Listed below are the density, minimum direct gap and volume per atom of 13 crystals of space group Cm that contain sulfur. The numbers come from calculations with PBE+D3(BJ) as the method and GPAW 26.7.0 as the code.

```
crystal,density (g/cm³),minimum direct gap (eV),volume per atom (Å³)
W4TeS7,8.17,1.5,18.4
Ta2BiPS4O4,5.93,2.3,18.5
Mo4Se7S,6.92,1.1,19.4
WMo3Se7S,7.54,1.2,19.4
Ga2SeS,4.48,1.1,23.2
Al8Se5S3,3.13,1.4,23.5
Ga7InSe4S4,4.56,1.0,23.8
Hf4Se7S,7.53,0.4,23.9
ZrSnSe3S,5.41,0.6,24.5
HfSn2Se5S,6.26,0.6,24.8
Ga2In2Se3S,5.10,0.6,25.9
BiSb3Te3S3,6.34,0.4,27.6
Bi4Te3S3,7.50,0.4,29.1
```

The highest density in this set belongs to W4TeS7 (8.17 g/cm³) and the lowest to Al8Se5S3 (3.13 g/cm³). The volume per atom and the density show no clear relation in this table.

Density is the mean atomic mass divided by the volume per atom. With the mass in u and the volume in Å³, multiplying by 1.6605 gives the density in g/cm³. Although Ga7InSe4S4 (23.8 Å³) and Hf4Se7S (23.9 Å³) hardly differ in volume per atom, the density is 4.56 g/cm³ for the first and 7.53 g/cm³ for the second. For the 3 crystals that contain gallium, the density averages 4.71 g/cm³. The others average 6.47 g/cm³.

These results say nothing about whether every crystal listed can be made. Some are known only from calculations.